Each row of the table corresponds to one of 12 films that contain niobium and gives its mean nearest-neighbour distance, ionisation energy and band gap. The values were calculated with PBEsol using Quantum ESPRESSO.

```
crystal           crystal structure    film  mean nearest-neighbour distance (Å)  ionisation energy (eV)  band gap (eV)
LiNbO3(0001)                    R-3   9.4 Å                               1.9151                    6.78          4.047
NbAlO4(001)                    C2/m  12.3 Å                               1.8639                    6.91          3.316
Li2TaNbO6(010)                 Amm2   6.6 Å                               1.8663                    7.84          3.991
CsNbF6(11-20)                   R-3   4.0 Å                               2.0275                    9.41          5.704
Ba2LaNbO6(010)                 C2/m   6.1 Å                               2.1311                    4.65          2.369
YNbO4(001)                     P2_1   5.3 Å                               2.0116                    3.62          2.335
NbGaO4(100)                    C2/m   6.0 Å                               1.8896                    7.58          3.657
NbCoO4(110)                    C2/m  10.8 Å                               1.8444                    5.69          0.176
ScNbO4(100)                  Pmn2_1   5.1 Å                               1.9119                    6.68          3.189
Nb2O5(010)                     Pmmn   6.4 Å                               1.8700                    5.82          1.825
Na2TaNbO6(11-20)                R-3   8.2 Å                               1.9853                    6.52          2.550
TaNbO5(010)                      Cm   7.7 Å                               1.8676                    6.49          2.435
```

The ionisation energy ranges from 3.62 eV for YNbO4(001) up to 9.41 eV for CsNbF6(11-20). The band gaps and ionisation energies in the table broadly rise together, so that a crystal with a larger band gap usually also has a higher ionisation energy. An example that runs the other way is LiNbO3(0001), whose band gap of 4.047 eV is larger than the 3.657 eV of NbGaO4(100), while its ionisation energy, 6.78 eV, is lower than the 7.58 eV found for NbGaO4(100). Another case of this kind involves Ba2LaNbO6(010) and Nb2O5(010). With 2.369 eV, the band gap of Ba2LaNbO6(010) is larger than the 1.825 eV found for Nb2O5(010), and yet the ionisation energy of Ba2LaNbO6(010) (4.65 eV) is lower than that of Nb2O5(010) (5.82 eV).